**Calculated values for single layers, ionisation energy and minimum direct gap**

Using LDA in CP2K, we computed the ionisation energy and minimum direct gap of 6 single layers. The table summarizes what came out. The structures used here were first relaxed with PBE. The tabulated values were then calculated on those fixed structures.

```
crystal	ionisation energy (eV)	minimum direct gap (eV)
AlCl3	8.106	5.3
GaCl3	8.113	3.6
InCl3	8.351	3.5
MgSnP2S6	6.003	2.3
BiSb3Te4Se2	5.380	1.0
SnBiSbTe4	5.296	0.8
```

Sorting by ionisation energy and by minimum direct gap gives broadly similar orders, since crystals with a higher ionisation energy tend to have a larger minimum direct gap. InCl3 and AlCl3 go against this tendency. The ionisation energy of InCl3 (8.351 eV) is higher than that of AlCl3 (8.106 eV), yet its minimum direct gap (3.5 eV) is smaller than the minimum direct gap of AlCl3 (5.3 eV).

The mean ionisation energy is 8.190 eV among the 3 crystals that contain chlorine and 5.560 eV among those that do not. The highest ionisation energy in the table belongs to InCl3, and the lowest ionisation energy belongs to SnBiSbTe4.